### Comparing films that contain indium by mean nearest-neighbour distance and surface energy

None of the numbers below were measured. The mean nearest-neighbour distance and surface energy of these 12 films that contain indium were calculated with PET-OMat-S in UPET 0.3.1.

| crystal | crystal structure | film | mean nearest-neighbour distance (Å) | surface energy (J/m²) |
|---|---|---|---|---|
| Al4InSb5(11-20) | R3m | 8.9 Å | 2.701 | 0.478 |
| Zr2InCo2(100) | P4/mbm | 10.6 Å | 2.620 | 1.551 |
| MgIn3(111) | Cu3Au type | 5.4 Å | 3.246 | 0.382 |
| AlIn2As3(010) | Imm2 | 12.6 Å | 2.553 | 0.473 |
| GaInAsP(010) | Pmc2_1 | 21.5 Å | 2.473 | 0.493 |
| InCuO2(11-20) | P3m1 | 5.1 Å | 1.987 | 0.607 |
| Al2GaInP4(010) | Cm | 7.9 Å | 2.378 | 0.745 |
| In5As2P3(100) | Imm2 | 6.4 Å | 2.585 | 0.549 |
| In2AsP(11-20) | R3m | 8.6 Å | 2.585 | 0.488 |
| HfIn(010) | Pnma | 6.1 Å | 2.930 | 1.133 |
| In2CS(11-20) | R3m | 3.8 Å | 2.230 | 0.598 |
| InCu2Sb(11-20) | P-6m2 | 6.3 Å | 2.590 | 0.762 |

No crystal in the table exceeds the mean nearest-neighbour distance of MgIn3(111), at 3.246 Å, and none falls below that of InCuO2(11-20), at 1.987 Å. In this table, surface energy and mean nearest-neighbour distance show no clear connection.